Table of mean nearest-neighbour distance and density for crystals of space group C2 that contain sulfur

The following table holds the mean nearest-neighbour distance and density of 9 crystals of space group C2 that contain sulfur. The values come from calculations in the unnamed code with PBE.

```
crystal      mean nearest-neighbour distance (Å)  density (g/cm³)
Pb4Te2SeS                                  3.026              7.6
Rb4Ni3Pd3S8                                2.534              4.1
ZnHg2S3                                    2.376              6.1
Ge2Se3S                                    2.331              4.0
Nb2S5                                      2.296              3.1
Sc4Se2SO3                                  2.270              4.1
KInP2S7                                    2.227              2.4
KCrP2S7                                    2.208              2.3
KMnP2S7                                    2.195              2.3
```

The mean density is 2.3 g/cm³ among the 3 crystals that contain potassium and 4.8 g/cm³ among the others. In most cases, a higher density goes with a larger mean nearest-neighbour distance. Compared with Ge2Se3S, Sc4Se2SO3 has a higher density (4.1 g/cm³ against 4.0 g/cm³) but a mean nearest-neighbour distance that is smaller (2.270 Å against 2.331 Å). This pair runs against the tendency. These results do not establish that all listed crystals can be made, and some of them are known only on paper.